**Computed density, minimum direct gap and mean nearest-neighbour distance of selected crystals that contain nitrogen**

Using r2SCAN in the unnamed code, I worked out the density, minimum direct gap and mean nearest-neighbour distance for 6 crystals that contain nitrogen, and these calculated values make up the table below. The column for mean atomic mass follows from the formula alone and did not need any calculation.

```
crystal   structure  density (g/cm³)  minimum direct gap (eV)  mean nearest-neighbour distance (Å)  mean atomic mass (u)
Au4N3Cl3         C2            8.352                     0.59                                 2.13                 93.63
Ga2InN3        C222            6.470                     1.08                                 1.99                 49.38
Sc3InN4        C2/m            5.427                     1.11                                 2.23                 38.21
Si2GeN4        Imma            4.986                     2.48                                 1.82                 26.40
ScBN2           R3m            3.478                     3.03                                 1.70                 20.95
AgC2N3         Cmcm            3.358                     3.60                                 1.33                 28.99
```

The mean nearest-neighbour distance is largest for Sc3InN4, at 2.23 Å, and smallest for AgC2N3, at 1.33 Å. In most cases a larger minimum direct gap goes with a smaller mean nearest-neighbour distance. Sc3InN4 goes against this. Its minimum direct gap is larger than that of Au4N3Cl3 (1.11 eV against 0.59 eV), yet its mean nearest-neighbour distance is larger (2.23 Å against 2.13 Å).